**Mean nearest-neighbour distance and work function across sheets that contain nickel**

This table holds calculated values of mean nearest-neighbour distance and work function for 9 sheets that contain nickel. The calculations used PBEsol and were run in the unnamed plane-wave code.

```
crystal        mean nearest-neighbour distance (Å)  work function (eV)
NiCuO4                                       1.852                 7.5
CoNiO4                                       1.854                 7.6
FeNiO4                                       1.855                 7.2
Ga2Ni2S4BrCl3                                2.307                 5.7
Ta2NiS5                                      2.328                 5.5
CrNiS2Br2                                    2.333                 5.6
Ta2NiSe5                                     2.449                 5.0
Ta2NiTe5                                     2.633                 4.6
NiPd5Br2                                     2.639                 5.0
```

The work function is largest for CoNiO4 at 7.6 eV and smallest for Ta2NiTe5 at 4.6 eV. Crystals with a larger work function mostly have a smaller mean nearest-neighbour distance. CoNiO4 and NiCuO4 go against this tendency. CoNiO4 has the larger work function (7.6 eV against 7.5 eV), yet its mean nearest-neighbour distance, 1.854 Å, is larger than that of NiCuO4, 1.852 Å. The 3 crystals that contain oxygen have a mean work function of 7.4 eV, the others one of 5.2 eV.